**Mean nearest-neighbour distance, formation energy and density of selected crystals that contain rhodium**

The mean nearest-neighbour distance, formation energy and density of 11 crystals that contain rhodium were determined by PET-OMat-S calculations in UPET and are presented below.

| crystal | structure | mean nearest-neighbour distance (Å) | formation energy (eV/atom) | density (g/cm³) |
|---|---|---|---|---|
| LaRh2 | cubic Laves | 2.878 | -0.678 | 10.0 |
| Ag3Rh | P-6m2 | 2.836 | 0.128 | 10.6 |
| RhRu | R-3m | 2.699 | 0.062 | 12.2 |
| RhGe | CsCl type | 2.667 | -0.302 | 10.0 |
| RhRu | Cmmm | 2.666 | 0.391 | 11.8 |
| Rh3Ru7 | P3m1 | 2.642 | -0.007 | 12.2 |
| TiAlCoRh | P4mm | 2.568 | -0.739 | 7.3 |
| Al6Ni2PtRh3 | P4mm | 2.562 | -0.902 | 8.2 |
| Al4CoNi2Rh | Fmm2 | 2.496 | -0.721 | 6.5 |
| Co4NiRh | Cm | 2.470 | 0.020 | 9.6 |
| Rh3Si2 | P-3m1 | 2.418 | -0.814 | 8.6 |

The formation energy ranges from -0.902 eV/atom for Al6Ni2PtRh3 to 0.391 eV/atom for RhRu (Cmmm). The density generally follows the formation energy, being higher in crystals whose formation energy is higher.

This tendency is not without exceptions. Although Ag3Rh has the higher formation energy (0.128 eV/atom against -0.007 eV/atom for Rh3Ru7), its density of 10.6 g/cm³ is lower than that of Rh3Ru7, 12.2 g/cm³. Similarly, Al4CoNi2Rh and Al6Ni2PtRh3 depart from the trend: although the formation energy of Al4CoNi2Rh is higher (-0.721 eV/atom compared with -0.902 eV/atom), its density is lower (6.5 g/cm³ versus 8.2 g/cm³). The mean formation energy is 0.149 eV/atom for the 3 crystals that contain ruthenium and -0.501 eV/atom for all others.